## Crystals of space group P2/m, calculated Debye temperature and shear modulus

We calculated the Debye temperature and shear modulus of 12 crystals of space group P2/m with PET-OMAD-S, using UPET 0.3.1. The results are collected in the table.

| crystal | elastic Debye temperature (K) | shear modulus (GPa) |
|---|---|---|
| Zr2TiN3 | 662.81 | 135.7 |
| TaMo3N4 | 661.23 | 202.3 |
| YAlGa2N4 | 607.30 | 99.1 |
| YAlIn2N4 | 530.50 | 93.5 |
| Hf5Nb3N8 | 517.34 | 145.7 |
| Mg2ZnGe3S6 | 416.29 | 43.9 |
| Al2CuAg | 386.86 | 51.6 |
| BaCaSi4 | 362.83 | 34.5 |
| Si5Pb | 338.96 | 35.5 |
| Li2YSbTe4 | 224.51 | 23.5 |
| GeSn3 | 193.53 | 19.0 |
| Ta3Nb | 163.42 | 23.6 |

At the top of the range for Debye temperature was Zr2TiN3 with 662.81 K. At the bottom was Ta3Nb with 163.42 K. On the whole, the Debye temperature tended to be higher where the shear modulus was higher. Comparing Hf5Nb3N8 with YAlGa2N4 gave an exception. Hf5Nb3N8 had a higher shear modulus, 145.7 GPa against 99.1 GPa, and still a Debye temperature that was lower, 517.34 K against 607.30 K. The 5 crystals that contain nitrogen had a mean Debye temperature of 595.84 K, the others one of 298.06 K.

These calculations said nothing about whether each crystal can be made. Some are known only on paper.